The data set covers 12 crystals that contain gallium. Their volume per atom, density and band gap are computed values, from PBEsol+D3(BJ) calculations run in SIESTA. Mean atomic mass depends only on the formula, so it is listed as given rather than computed. Measured band gaps are usually larger than those obtained with PBEsol+D3(BJ).

```
crystal       structure  mean atomic mass (u)  volume per atom (Å³)  density (g/cm³)  band gap (eV)
LuGaO3         P6_3/mmc                  58.5                  11.8             8.25           2.33
Al2GaP3            Imm2                  36.1                  20.1             2.98           1.41
GaIn3O6              R3                  51.0                  11.9             7.10           1.23
AlGa2InS6            R3                  47.4                  18.5             4.24           1.12
Ga3As2P            Imm2                  65.0                  21.6             4.99           1.06
Ga2AsP             P3m1                  61.3                  21.1             4.82           0.98
Ga3As2P            P3m1                  65.0                  21.6             4.99           0.97
AlGa3Sb4             Cm                  90.4                  28.3             5.31           0.40
GaBP2             P-4m2                  35.6                  15.4             3.84           0.21
GaIn4As5           Imm2                  90.4                  26.8             5.61           0.00
GaIn4Sb2P3           Cm                  86.5                  27.1             5.30           0.00
GaIn5Sb3AsP2         Pm                  95.5                  28.8             5.51           0.00
```

The 3 crystals that contain antimony have a mean band gap of 0.13 eV. For the remaining entries the mean is 1.03 eV. In most cases, the entries with a larger band gap are those with a smaller volume per atom. The trend does not hold for Ga3As2P (Imm2) and GaBP2. Although Ga3As2P (Imm2) has the larger band gap of the two (1.06 eV versus 0.21 eV), its volume per atom of 21.6 Å³ is larger than that of GaBP2 (15.4 Å³).